I ran PBEsol calculations in CP2K 2026.2 for 20 crystals that contain ruthenium. The table gives their density and volume per atom. The mean atomic mass is simply taken from the composition.

\begin{tabular}{lrrrr}
\hline
crystal & structure & mean atomic mass (u) & density (g/cm³) & volume per atom (Å³) \\
\hline
PtRu3 & Pmm2 & 124.6 & 15.0 & 13.79 \\
HfNbRu2Mo4 & P4/mmm & 107.2 & 11.4 & 15.56 \\
Ir3RuSi3Ge & R3 & 104.3 & 12.8 & 13.50 \\
NbRuMo2 & F-43m & 96.5 & 10.3 & 15.54 \\
NiRu3 & Immm & 90.5 & 11.7 & 12.88 \\
RuAs & Pnma & 88.0 & 9.6 & 15.26 \\
RuGe & P2\_13 & 86.8 & 10.0 & 14.42 \\
RuAs2 & Pnnm & 83.6 & 8.2 & 16.91 \\
NbAlRu2 & P4/mmm & 80.5 & 9.2 & 14.57 \\
Zr3CoRuWSi3 & Pm & 78.0 & 8.3 & 15.62 \\
TiRuBi2O6 & C2/m & 66.3 & 8.9 & 12.37 \\
CoPtRuSi6 & Imm2 & 58.2 & 6.7 & 14.48 \\
CoPtRu2Si8 & R-3m & 56.7 & 6.4 & 14.63 \\
Al4Co2RhRu & I4/mmm & 53.7 & 7.2 & 12.38 \\
Ru3PbO8 & Cmmm & 53.2 & 7.7 & 11.54 \\
RuSi2 & fluorite & 52.4 & 5.8 & 15.04 \\
NiPdRu2Si8 & P2/m & 49.3 & 5.6 & 14.75 \\
Ni3RuSi4 & R3 & 48.7 & 7.0 & 11.59 \\
Al4Ni3Ru & P4/mmm & 48.1 & 6.5 & 12.23 \\
CoNiRu2Si8 & R-3m & 45.4 & 5.4 & 13.91 \\
\hline
\end{tabular}

For density, PtRu3 is at the top with 15.0 g/cm³. CoNiRu2Si8 is at the bottom with 5.4 g/cm³. Crystals with a higher mean atomic mass mostly have a higher density as well. It is a tendency, not a strict rule. Compare CoPtRuSi6 with Ru3PbO8. CoPtRuSi6 has the higher mean atomic mass of the two, 58.2 u against 53.2 u. Its density is still lower, 6.7 g/cm³ against 7.7 g/cm³. The atoms of CoPtRuSi6 are heavier than those of Ru3PbO8. Even so, CoPtRuSi6 is less dense. Each atom in CoPtRuSi6 has 14.48 Å³ of space, against 11.54 Å³ in Ru3PbO8. Since density is mean atomic mass divided by volume per atom, the extra room outweighs the extra mass. Averaged over the 5 crystals that contain cobalt, the density is 6.8 g/cm³. For the rest it is 9.3 g/cm³.